# Results for films with (001) faces: work function and mean nearest-neighbour distance

Using PBEsol in VASP, we calculate the work function and mean nearest-neighbour distance for each of 17 films with (001) faces. The table shows the values.

```
crystal           crystal structure                     film  work function (eV)  mean nearest-neighbour distance (Å)
Sr2VO4(001)                  I4/mmm                   12.6 Å               1.853                               2.1009
K2PdF4(001)                  I4/mmm                   12.8 Å               3.018                               2.2577
YbSi(001)                      Cmcm                   15.3 Å               3.404                               2.7067
Pb(001)                         fcc                   12.3 Å               3.821                               3.4247
Zr2NiPt(001)                      –   8 Å, Ni at the surface               3.886                               2.5881
GdZr2P3(001)                      –   8 Å, Zr at the surface               3.983                               2.6427
Mg3Zn2In(001)                     –  14 Å, In at the surface               4.005                               2.7670
HfTa2Si4Sn2(001)                  –  13 Å, Sn at the surface               4.014                               2.6047
In(001)                      I4/mmm                   13.6 Å               4.105                               3.2695
InNi2Au2Sn(001)                   –  12 Å, In at the surface               4.241                               2.6545
Si(001)                    I4_1/amd                   22.4 Å               4.437                               2.4383
MoSi2(001)                        –   8 Å, Si at the surface               4.471                               2.5192
W3Si4Ge2(001)                     –  12 Å, Ge at the surface               4.498                               2.5942
Cu5Pt(001)                     P2/m                   12.5 Å               4.995                               2.5184
Pd(001)                         fcc                    7.7 Å               5.219                               2.7152
VNiPt(001)                        –   8 Å, Pt at the surface               5.245                               2.4457
Cu3Ru(001)                        –  14 Å, Ru at the surface               5.358                               2.5157
```

- Sr2VO4(001) gives the smallest work function we find in this table, 1.853 eV, while Cu3Ru(001) gives the largest work function, 5.358 eV.
- The mean nearest-neighbour distance does not follow the work function in any clear way in this set.
- Pb(001) and Zr2NiPt(001) have nearly the same work function (3.821 eV and 3.886 eV), but clearly different values of mean nearest-neighbour distance: 3.4247 Å and 2.5881 Å.